Calculations with LDA in Quantum ESPRESSO give the band gap and surface energy for each of the 7 films with (11-20) faces in the table.

```json
[
  {"crystal": "NbN(11-20)", "crystal structure": "WC type", "film": "8.7 Å", "band gap (eV)": 0.0, "surface energy (J/m²)": 3.418},
  {"crystal": "SiC(11-20)", "crystal structure": "R-3m", "film": "4.6 Å", "band gap (eV)": 0.0, "surface energy (J/m²)": 2.616},
  {"crystal": "LiGaO2(11-20)", "crystal structure": "R-3m", "film": "8.7 Å", "band gap (eV)": 2.7, "surface energy (J/m²)": 1.883},
  {"crystal": "ScInCu2O4(11-20)", "crystal structure": "P-3m1", "film": "8.1 Å", "band gap (eV)": 0.5, "surface energy (J/m²)": 1.168},
  {"crystal": "Ga2InSbAs2(11-20)", "crystal structure": "P3m1", "film": "8.4 Å", "band gap (eV)": 0.8, "surface energy (J/m²)": 0.631},
  {"crystal": "Li5Br2Cl3(11-20)", "crystal structure": "R-3m", "film": "7.2 Å", "band gap (eV)": 4.6, "surface energy (J/m²)": 0.397},
  {"crystal": "Cd2TeSe(11-20)", "crystal structure": "P3m1", "film": "8.8 Å", "band gap (eV)": 1.4, "surface energy (J/m²)": 0.313}
]
```

The surface energy ranges from 0.313 J/m² for Cd2TeSe(11-20) to 3.418 J/m² for NbN(11-20). Crystals with a higher surface energy tend to have a smaller band gap, though not without exception. An exception can be seen in LiGaO2(11-20) and Ga2InSbAs2(11-20). With a surface energy of 1.883 J/m² against 0.631 J/m², LiGaO2(11-20) has the higher surface energy, and still its band gap is larger: 2.7 eV against 0.8 eV for Ga2InSbAs2(11-20).